## Lattice parameter a and density of crystals of the Cu3Au type

We calculated the lattice parameter a and density of 7 crystals of the Cu3Au type with PBEsol+D3(BJ). The calculations were run in VASP 6.6.1. The results are in the table. The mean atomic mass is fixed by the formula. The calculations do not change it.

| crystal | a (Å) | mean atomic mass (u) | density (g/cm³) |
|---|---|---|---|
| YPt3 | 4.015 | 168.5 | 17.3 |
| Hf3Au | 4.234 | 183.1 | 16.0 |
| In3As | 4.505 | 104.8 | 7.6 |
| Cd3Ir | 4.075 | 132.4 | 13.0 |
| GaAg3 | 3.970 | 98.3 | 10.4 |
| ScGa3 | 3.984 | 63.5 | 6.7 |
| HfRu3 | 3.865 | 120.4 | 13.8 |

The density and the mean atomic mass tend to rise together. A crystal with a higher density usually has a higher mean atomic mass too. YPt3 and Hf3Au go against this trend. The density of YPt3 is higher (17.3 g/cm³ against 16.0 g/cm³). But its mean atomic mass is lower (168.5 u against 183.1 u).

The atoms of Hf3Au are heavier than those of YPt3. Still, Hf3Au has the lower density. This is because each atom takes more space, 18.97 Å³ against 16.18 Å³. Of all the crystals, YPt3 has the highest density (17.3 g/cm³). ScGa3 has the lowest density (6.7 g/cm³).